# Table of mean nearest-neighbour distance, longitudinal speed of sound, elastic constant C11 and elastic constant C44 for crystals of space group Pa-3

This table contains calculated values of the mean nearest-neighbour distance, longitudinal speed of sound, elastic constant C11 and elastic constant C44 for 12 crystals of space group Pa-3. The calculations were made with PET-MAD-S 1.6 in UPET.

| crystal | mean nearest-neighbour distance (Å) | longitudinal speed of sound (km/s) | C11 (GPa) | C44 (GPa) |
|---|---|---|---|---|
| GaP | 2.3152 | 5.947 | 155 | 61.6 |
| NiTe2 | 2.6442 | 3.919 | 125 | 32.4 |
| PdTe2 | 2.7917 | 3.317 | 84 | 17.6 |
| OsS2 | 2.2820 | 6.161 | 443 | 104.0 |
| NiP2 | 2.2128 | 7.335 | 314 | 67.8 |
| RuS2 | 2.2512 | 7.218 | 375 | 92.2 |
| PtP2 | 2.2546 | 5.823 | 354 | 92.1 |
| PtTe2 | 2.7661 | 3.145 | 94 | 13.1 |
| PdP2 | 2.2538 | 6.404 | 284 | 56.7 |
| FeS2 | 2.1872 | 7.962 | 363 | 106.3 |
| ZnS2 | 2.2220 | 5.696 | 118 | 49.2 |
| CdS2 | 2.2923 | 4.624 | 96 | 28.0 |

Where the longitudinal speed of sound is higher, the mean nearest-neighbour distance is usually smaller. An exception is OsS2: its longitudinal speed of sound is higher than that of ZnS2 (6.161 km/s against 5.696 km/s), yet its mean nearest-neighbour distance is larger (2.2820 Å against 2.2220 Å). Among the crystals listed, the mean nearest-neighbour distance is largest for PdTe2 at 2.7917 Å and smallest for FeS2 at 2.1872 Å. For NiTe2 2.6442 Å, PdTe2 2.7917 Å, PtTe2 2.7661 Å, differing only in one element taken down a group, no consistent direction of the mean nearest-neighbour distance is found.